### Calculated effective electron mass and band gap of crystals that contain aluminium

Each of the 9 crystals that contain aluminium in the table was calculated with PBE using the unnamed code, and the columns give their effective electron mass and band gap. The band gaps from PBE are, as a rule, smaller than measured band gaps.

| crystal | structure | electron mass (mₑ) | band gap (eV) |
|---|---|---|---|
| Al3In3SbAs2P3 | P31m | 0.073 | 0.3 |
| Al3InSb2P2 | R3m | 0.093 | 0.4 |
| Al4SbAs2P | R3m | 0.342 | 0.6 |
| Al2GaAs3 | Cm | 0.106 | 1.1 |
| La2Y2Al2O9 | P3m1 | 0.675 | 1.8 |
| ScAlGa6O12 | P1 | 0.289 | 2.5 |
| Al3Ga2BN6 | Cm | 0.292 | 3.2 |
| La3YAl4O12 | Im-3m | 0.560 | 3.3 |
| Al2P3H3O9 | P6_3/m | 0.929 | 6.3 |

There is a general tendency in the table for the effective electron mass to be larger when the band gap is larger. The trend does not hold for ScAlGa6O12 and Al4SbAs2P. With 2.5 eV, ScAlGa6O12 has the larger band gap (against 0.6 eV for Al4SbAs2P), but its effective electron mass is smaller: 0.289 mₑ against 0.342 mₑ. Averaged over the 3 crystals that contain antimony, the band gap is 0.4 eV. For the remaining crystals the mean is 3.0 eV.